# Density of states near the Fermi level, net spin moment per atom and density: crystals of space group I4/mmm

We calculated the density of states near the Fermi level, net spin moment per atom and density of 8 crystals of space group I4/mmm with rev-vdW-DF2, using VASP. The table collects the results. The mean atomic mass is read off the formula. It is not an output of the calculations.

| crystal | DOS within 0.2 eV of the Fermi level (states/eV per atom) | net moment per atom (μB) | mean atomic mass (u) | density (g/cm³) |
|---|---|---|---|---|
| Ni2Pt | 1.59 | 0.52 | 104 | 14.0 |
| FeNi2 | 0.85 | 1.24 | 58 | 8.8 |
| Mn2TlS2 | 0.80 | 0.31 | 76 | 7.1 |
| TlCo2S2 | 0.69 | 0.34 | 77 | 7.3 |
| CuF | 0.61 | 0.03 | 41 | 5.7 |
| FePb2N2 | 0.52 | 0.67 | 100 | 8.8 |
| CrPb2N2 | 0.36 | 0.40 | 99 | 8.4 |
| MnPb2N2 | 0.27 | 0.60 | 99 | 8.6 |

Crystals with a larger net spin moment per atom mostly have a higher density too. Compare FeNi2 and Ni2Pt. The net spin moment per atom of FeNi2 is larger, 1.24 μB against 0.52 μB, but its density is lower: 8.8 g/cm³ against 14.0 g/cm³. The net spin moment per atom ranges from 0.03 μB for CuF up to 1.24 μB for FeNi2.